Table of minimum optical phonon frequency, maximum zone-centre phonon frequency without LO shift and shear modulus for crystals that contain carbon

For 10 crystals that contain carbon, the table gives minimum optical phonon frequency, maximum zone-centre phonon frequency without LO shift and shear modulus as calculated with rev-vdW-DF2 in CP2K.

| crystal | min. optical phonon at Γ (cm⁻¹) | max. phonon at Γ, no LO shift (cm⁻¹) | shear modulus (GPa) |
|---|---|---|---|
| TiSiC2 (P-6m2) | -277.68 | 787.38 | 56.9 |
| SiSnC2 (P-6m2) | -149.51 | 880.00 | 22.9 |
| Si3Sn4C (Pm) | 33.40 | 713.34 | 22.2 |
| Ge3C (R3m) | 79.28 | 585.11 | 50.1 |
| LiCSN (R3m) | 94.57 | 2134.95 | 4.8 |
| Al2TeC (R3m) | 110.33 | 677.19 | 40.8 |
| Si2SnC (Fmm2) | 138.61 | 670.99 | 55.7 |
| HfTaC2 (P4/mmm) | 159.17 | 638.97 | 220.4 |
| TiAlC2 (P4/mmm) | 202.77 | 602.03 | 110.4 |
| ZrTiC2 (P4/mmm) | 240.17 | 638.97 | 169.0 |

As a rule, where the shear modulus is higher, the maximum zone-centre phonon frequency without LO shift is lower. One exception is HfTaC2. Its shear modulus is higher than that of Ge3C, 220.4 GPa against 50.1 GPa, but its maximum zone-centre phonon frequency without LO shift is higher, 638.97 cm⁻¹ against 585.11 cm⁻¹.

Averaged over the 4 crystals that contain silicon, the shear modulus is 39.4 GPa, against 99.2 GPa for the others. Of all entries, HfTaC2 has the highest shear modulus (220.4 GPa) and LiCSN the lowest (4.8 GPa).

Negative entries in the table denote imaginary frequencies. Where one appears, the structure is not stable in this form.